# Crystals of space group Pna2_1 and their lattice parameter a, density and lattice parameter b

The lattice parameter a, density and lattice parameter b shown here for 8 crystals of space group Pna2_1 were obtained by calculation, with CHGNet 0.3.0 as the method and the chgnet package as the program. The mean atomic mass comes straight from the formula and is not an outcome of the calculations.

<table>
<tr><th>crystal</th><th>mean atomic mass (u)</th><th>a (Å)</th><th>density (g/cm³)</th><th>b (Å)</th></tr>
<tr><td>MgSiN2</td><td>20</td><td>5.330</td><td>3.07</td><td>6.4444</td></tr>
<tr><td>Sc2O3</td><td>28</td><td>5.441</td><td>3.63</td><td>9.2666</td></tr>
<tr><td>Al2O3</td><td>20</td><td>4.889</td><td>3.65</td><td>8.3846</td></tr>
<tr><td>LiInSe2</td><td>70</td><td>7.305</td><td>4.26</td><td>8.4143</td></tr>
<tr><td>ZnSiN2</td><td>30</td><td>5.301</td><td>4.77</td><td>6.3096</td></tr>
<tr><td>Ga2O3</td><td>37</td><td>5.112</td><td>5.87</td><td>8.8069</td></tr>
<tr><td>ZnGeN2</td><td>42</td><td>5.537</td><td>5.90</td><td>6.4666</td></tr>
<tr><td>ZnSnN2</td><td>53</td><td>5.913</td><td>6.33</td><td>6.8299</td></tr>
</table>

No crystal in the table exceeds Sc2O3 in lattice parameter b, which reaches 9.2666 Å there, and none falls below ZnSiN2, at 6.3096 Å. Knowing the lattice parameter b of a crystal in this table tells us little about its mean atomic mass. With one element exchanged for its heavier group partner each time, the lattice parameter b goes up throughout: ZnSiN2 6.3096 Å, ZnGeN2 6.4666 Å, ZnSnN2 6.8299 Å. The mean lattice parameter b is 6.5126 Å for the 4 crystals that contain nitrogen and 8.7181 Å for all the others.